We calculate band gaps for 6 crystals of space group F-43m that contain oxygen with B3LYP, running VASP, and list the results below. We take structures that were relaxed beforehand with PBEsol, not with the method of these calculations. The mean atomic mass follows from the formula of each crystal and is no output of the calculations.

```
crystal,mean atomic mass (u),band gap (eV)
BaSrSnPbO6,65,1.484
BaSrZrTiO6,46,4.278
SnSiO4,35,5.029
TiSiO4,23,6.080
HfSiO4,45,6.612
ZrSiO4,31,6.669
```

The band gap spans from 1.484 eV for BaSrSnPbO6 to 6.669 eV for ZrSiO4. The band gap and the mean atomic mass tend to move in opposite directions: a larger band gap usually comes with a lower mean atomic mass.

Not every pair follows the pattern. For HfSiO4 and SnSiO4, the band gaps are 6.612 eV and 5.029 eV, so HfSiO4 has the larger band gap, yet the mean atomic masses are 45 u and 35 u, and the mean atomic mass of HfSiO4 is the higher one. Down one group of the periodic table the band gap follows no single direction: TiSiO4 6.080 eV, ZrSiO4 6.669 eV, HfSiO4 6.612 eV.